Crystals of four elements and their calculated minimum direct gap and formation energy

Each of the 16 crystals of four elements in the table was calculated with RPBE using VASP 6.6.1, and the columns give their minimum direct gap and formation energy.

```
crystal             minimum direct gap (eV)  formation energy (eV/atom)
LaLuAl2O6 (R32)                       4.956                      -3.081
AlInAsP (P3m1)                        0.617                      -0.338
AlFe2BiO6 (R3)                        0.777                      -1.456
BaSrHf2O6 (Pmm2)                      3.968                      -3.191
Mg2CdHgSe4 (Pmm2)                     0.977                      -0.768
MgSiSbN (P3m1)                        0.215                      -0.269
Ba2TaAlO6 (Fm-3m)                     3.530                      -2.781
HfTiSn2O6 (P4/mmm)                    1.207                      -2.138
LaScAl2O6 (R32)                       3.775                      -2.996
SrMgTi2O6 (Fm-3m)                     1.866                      -2.633
LaYAl2O6 (R32)                        4.631                      -3.091
SrHfAl2O6 (R32)                       3.669                      -2.792
SrTi2PbO6 (Fm-3m)                     1.836                      -2.541
TiAl2PbO6 (I-42m)                     1.535                      -2.169
ZrHfPb2O6 (P4/mmm)                    2.384                      -2.352
VGaSi2O8 (I-4m2)                      1.310                      -1.979
```

Crystals with a larger minimum direct gap tend to have a lower formation energy, although the trend is not without exceptions. LaLuAl2O6 and BaSrHf2O6 show that the rule can fail. The minimum direct gap is larger for LaLuAl2O6 (4.956 eV) than for BaSrHf2O6 (3.968 eV), whereas the formation energy is higher for LaLuAl2O6 (-3.081 eV/atom) than for BaSrHf2O6 (-3.191 eV/atom). Among the entries, 13 crystals contain oxygen. Their formation energy averages -2.554 eV/atom, while the others average -0.458 eV/atom. The formation energy ranges from -3.191 eV/atom for BaSrHf2O6 to -0.269 eV/atom for MgSiSbN.